# Calculated volume per atom and bulk modulus of crystals of space group P-43m

For 7 crystals of space group P-43m, the volume per atom and bulk modulus were calculated in tblite 0.8.0 at the GFN1-xTB level and are listed in the table.

```
crystal  volume per atom (Å³)  bulk modulus (GPa)
SiSn7                  32.481                  61
Ge5Sn3                 27.104                  67
In4P3N                 24.232                  67
Al3InP4                22.638                  69
In4AsN3                19.432                  70
Ga3InP4                23.122                  72
GaB3P4                 14.621                 124
```

Across the table the bulk modulus ranges from 61 GPa for SiSn7 to 124 GPa for GaB3P4. Crystals with a higher bulk modulus mostly have a smaller volume per atom. An exception appears with Ga3InP4, whose bulk modulus of 72 GPa exceeds that of Al3InP4 (69 GPa). Its volume per atom, 23.122 Å³, is nevertheless larger than that of Al3InP4, 22.638 Å³.